### Comparing maximum gap near the Fermi level and outward shift of the neighbours across point defects in crystals that contain germanium

Below, the table shows the maximum gap near the Fermi level and outward shift of the neighbours of 14 point defects in crystals that contain germanium, as we calculate them with PBEsol in VASP.

```
crystal     crystal structure                                                     defect  max. gap near the Fermi level (eV)  mean outward shift of neighbours (Å)
LiTaGeO5                 C2/c                        Ta-on-Ge antisite, cell of 32 atoms                                3.75                                 0.100
Hf2SiGeO8                 I-4          Ge-on-Hf antisite (site 2 of 2), cell of 24 atoms                                1.80                                -0.040
SiGe3O8                    P2          Si-on-Ge antisite (site 3 of 3), cell of 24 atoms                                2.59                                -0.071
Si2Ge3SnN8                 C2                        Ge-on-Si antisite, cell of 28 atoms                                1.86                                 0.091
Si5Ge2                   Imm2          Si-on-Ge antisite (site 3 of 4), cell of 28 atoms                                0.33                                -0.033
Si5GeN8                   I-4        N vacancy (next to 1 Ge and 2 Si), cell of 27 atoms                                1.25                                -0.092
SiGeSn2O8                  C2                        Si-on-Sn antisite, cell of 24 atoms                                2.91                                -0.320
Ge2SnN4                  Imma                        Ge-on-Sn antisite, cell of 28 atoms                                0.83                                -0.104
Si2GeSnO8                Cmmm  O vacancy (next to 1 Ge, 1 Si and 1 Sn), cell of 23 atoms                                2.18                                -0.103
GeSn3O8                  Immm                 Sn vacancy (site 1 of 2), cell of 23 atoms                                0.98                                 0.043
Si2GeN4                    Pm          Ge-on-Si antisite (site 3 of 4), cell of 28 atoms                                3.58                                 0.074
Si3Ge3N8                 R-3m                 Ge vacancy (6-fold site), cell of 27 atoms                                1.67                                 0.066
Mg2TiGeO6                  R3                 Mg vacancy (site 2 of 2), cell of 39 atoms                                3.06                                 0.134
GeO2                 P4_12_12                                O vacancy, cell of 23 atoms                                3.62                                -0.280
```

At 3.75 eV, the maximum gap near the Fermi level of the Ta-on-Ge antisite in LiTaGeO5 is the largest maximum gap near the Fermi level in the table. The smallest maximum gap near the Fermi level belongs to the Si-on-Ge antisite in Si5Ge2, with 0.33 eV. We find no clear connection between the outward shift of the neighbours and the maximum gap near the Fermi level of these crystals. Taking the 8 crystals that contain oxygen as one group, we obtain a mean maximum gap near the Fermi level of 2.61 eV. The other crystals give 1.59 eV.